The table lists 14 films that contain sulfur with their mean nearest-neighbour distance, electron affinity and minimum direct gap. All values were calculated with PBEsol in SIESTA 5.4.2.

```
crystal         crystal structure                    film  mean nearest-neighbour distance (Å)  electron affinity (eV)  minimum direct gap (eV)
CdHgS2(11-20)                 R3m                   4.1 Å                               2.4620                     3.7                      1.9
Mg5Te2S3(100)               I-4m2                   6.4 Å                               2.5328                     3.1                      2.0
CuAsS(100)                   Pnma                  11.3 Å                               2.2598                     4.1                      0.3
InCuTeS(11-20)                R3m                   8.4 Å                               2.4164                     4.6                      0.2
PbSO3(010)                 P2_1/m                  10.6 Å                               1.7545                     3.1                      3.0
CaCu2S2(11-20)              P-3m1                   7.7 Å                               2.3644                     2.3                      1.5
Pb2SeS(11-20)                R-3m                   8.6 Å                               2.7970                     3.5                      1.2
Ba2ZrS4(100)               I4/mmm                   4.9 Å                               2.6335                     3.0                      1.7
HgS(110)              zinc blende                  22.9 Å                               2.5173                     5.1                      0.3
MgCdS2(11-20)                P3m1                   4.1 Å                               2.4161                     3.3                      3.1
CdHgTeS(11-20)               P3m1                   6.6 Å                               2.5765                     4.0                      1.5
SiSnSO3(010)                    –   9 Å, S at the surface                               1.8464                     4.4                      1.2
Si4SO7(110)                     –  12 Å, S at the surface                               1.6611                     3.8                      3.2
CsSO2F(010)                  Pnma                   9.5 Å                               1.8647                     2.6                      3.7
```

The minimum direct gap and the electron affinity tend to move in opposite ways. A larger minimum direct gap usually comes with a smaller electron affinity. Among the departures from this tendency is Si4SO7(110). Its minimum direct gap of 3.2 eV exceeds the 1.5 eV of CaCu2S2(11-20), whereas its electron affinity (3.8 eV) is larger than the 2.3 eV found for CaCu2S2(11-20). The electron affinity averages 4.3 eV over the 3 crystals that contain mercury. Over the other crystals it averages 3.4 eV.